Table of distance to the site's neighbours, change in volume per atom and density of states near the Fermi level for point defects in crystals that contain germanium

The following values of distance to the site's neighbours, change in volume per atom and density of states near the Fermi level were obtained from r2SCAN calculations in the unnamed plane-wave code for 9 point defects in crystals that contain germanium.

```
crystal    crystal structure                      defect  mean distance to neighbours (Å)  change in volume (%)  DOS within 0.4 eV of the Fermi level (states/eV per atom)
Ge2Sn3                    Cm                      25% Si                            2.991                -1.140                                                      0.410
NiPdGe2               P2_1/m                      25% Ga                            2.586                -0.811                                                      0.282
WMoSi2Ge2               Amm2  Mn-doped, cell of 36 atoms                            2.622                -0.606                                                      0.196
Si5Ge6Pb                P3m1   P-doped, cell of 36 atoms                            2.528                -0.274                                                      0.181
CoPtSiGe              Pmc2_1  Ni-doped, cell of 32 atoms                            2.562                 0.181                                                      0.245
Fe3Ge             Cu3Au type  As-doped, cell of 32 atoms                            2.602                 0.219                                                      0.447
Si2Ge3C                 P3m1  Al-doped, cell of 54 atoms                            2.366                 0.294                                                      0.072
Si4Ge5Sn                 R3m  Al-doped, cell of 40 atoms                            2.447                 0.305                                                      0.085
Si3Ge3SnC               Pmm2   P-doped, cell of 32 atoms                            2.394                 3.025                                                      0.119
```

Among these crystals, the change in volume per atom of P-doped Si3Ge3SnC is the largest, at 3.025 %. That of Ge2Sn3 with 25% Si is the smallest, at -1.140 %. On the whole, a larger change in volume per atom goes together with a smaller distance to the site's neighbours in this table. An exception is found in As-doped Fe3Ge and P-doped Si5Ge6Pb: although the change in volume per atom of As-doped Fe3Ge is larger (0.219 % against -0.274 %), its distance to the site's neighbours is larger than that of P-doped Si5Ge6Pb (2.602 Å against 2.528 Å).